Table of surface energy, ionisation energy and minimum direct gap for films that contain magnesium

Quantum ESPRESSO 7.5 calculations with PBEsol supplied the surface energy, ionisation energy and minimum direct gap of the 14 films that contain magnesium tabulated below.

```
crystal,crystal structure,film,surface energy (J/m²),ionisation energy (eV),minimum direct gap (eV)
Mg2Cd3Te5(11-20),R3m,4.6 Å,0.27,5.596,2.3
MgCd4Te2Se3(11-20),R3m,8.8 Å,0.30,5.589,1.5
MgCdSe2(11-20),R3m,4.3 Å,0.36,6.088,2.4
Mg3ZnS4(11-20),R-3m,3.6 Å,0.42,6.340,3.1
KMgAs(11-20),P6_3mc,4.5 Å,0.42,2.995,1.0
MgZn2CdS4(11-20),P3m1,5.9 Å,0.48,6.214,2.6
MgZn3S4(100),Pmn2_1,9.6 Å,0.49,6.134,2.7
Mg2Sn(111),antifluorite,11.7 Å,0.51,3.414,1.0
MgZn2S3(100),I-4m2,5.8 Å,0.59,5.977,2.5
NaMgF3(100),Pnma,11.0 Å,0.70,8.102,5.9
MgSiN2(11-20),R3m,9.2 Å,1.03,4.748,1.6
MgAlInO4(11-20),R3m,6.6 Å,1.27,5.914,2.0
MgGeO3(001),Pnma,9.9 Å,1.39,6.812,2.0
MgZr2O5(001),Cmcm,10.4 Å,1.63,5.405,3.9
```

A larger minimum direct gap goes, on the whole, with a higher ionisation energy. Against the trend, MgZr2O5(001) combines a larger minimum direct gap than MgGeO3(001) (3.9 eV versus 2.0 eV) with a lower ionisation energy (5.405 eV versus 6.812 eV).